# Survey of volume per atom and formation energy in crystals that contain selenium

The table lists the volume per atom and formation energy of 7 crystals that contain selenium, calculated with rev-vdW-DF2 in CP2K 2026.2.

| crystal | volume per atom (Å³) | formation energy (eV/atom) |
|---|---|---|
| WSeS (Pm) | 19.574 | −0.7695 |
| Ti2W2SeS7 (Pm) | 18.956 | −1.0867 |
| Sn4Se7S (Pm) | 26.506 | −0.3182 |
| ZrHfTiSe6 (P3m1) | 24.103 | −1.3184 |
| SbAsTe2Se (Imm2) | 28.596 | −0.0206 |
| NbSnSe2S2 (Cm) | 24.676 | −0.5391 |
| Ta2TeSe2S (P3m1) | 22.840 | −0.7573 |

Where the volume per atom is larger, the formation energy is mostly higher too. An exception is ZrHfTiSe6. With a larger volume per atom than WSeS (24.103 Å³ and 19.574 Å³), it has the lower formation energy (−1.3184 eV/atom and −0.7695 eV/atom). The largest volume per atom in the table belongs to SbAsTe2Se (28.596 Å³), the smallest to Ti2W2SeS7 (18.956 Å³).